# Longitudinal speed of sound and c-axis thermal expansion coefficient at 300 K of crystals of two elements

For 7 crystals of two elements, the longitudinal speed of sound and c-axis thermal expansion coefficient at 300 K were calculated with PET-OMAD-S in UPET 0.3.1 and are given in the table.

```
crystal	structure	longitudinal speed of sound (km/s)	c-axis thermal expansion coefficient at 300 K (×10⁻⁶/K)
NbMo3	P4/mmm	5.84	5.4
CrSi2	P6_422	8.70	5.5
IrRu2	CdI2 type	6.34	6.7
BaO2	I4/mmm	4.71	9.0
WP	WC type	5.72	9.0
SiGe3	P-4m2	5.23	9.8
CoSb	NiAs type	4.98	15.5
```

Of all entries, CrSi2 has the highest longitudinal speed of sound, at 8.70 km/s, and BaO2 the lowest, at 4.71 km/s. The tendency is clear but not strict: a higher longitudinal speed of sound usually means a smaller c-axis thermal expansion coefficient at 300 K. SiGe3 and BaO2 do not fit. The longitudinal speed of sound is higher for SiGe3 (5.23 km/s against 4.71 km/s), while the c-axis thermal expansion coefficient at 300 K of SiGe3 is larger (9.8 ×10⁻⁶/K against 9.0 ×10⁻⁶/K).